# Crystals that contain tantalum: maximum atomic spin moment and formation energy

The table lists the maximum atomic spin moment and formation energy of 9 crystals that contain tantalum, all calculated with PBE in VASP.

| crystal | structure | max. spin moment of an atom (μB) | formation energy (eV/atom) |
|---|---|---|---|
| TaCrCu6 | P2_1/m | 3.2 | 0.18 |
| Ta5Fe4Sn4 | I4/m | 2.3 | 0.15 |
| TaInCo6 | P6_3/mmc | 1.2 | 0.06 |
| Ta2MnFe | P4/mmm | 1.1 | −0.22 |
| Ta4MnP | P4/mcc | 0.8 | −0.35 |
| TaNb3Ni2C | Fd-3m | 0.0 | −0.38 |
| TaV4Al3 | I4/mcm | 0.0 | −0.07 |
| TaCoGe | Pnma | 0.0 | −0.42 |
| TiTa2Ni4Pd5 | I4/mmm | 0.0 | −0.43 |

Taken over the whole table, a higher formation energy is mostly found together with a larger maximum atomic spin moment. The tendency does not hold for Ta4MnP and TaV4Al3. Of the two, Ta4MnP has the larger maximum atomic spin moment (0.8 μB against 0.0 μB), while its formation energy is lower: −0.35 eV/atom against −0.07 eV/atom.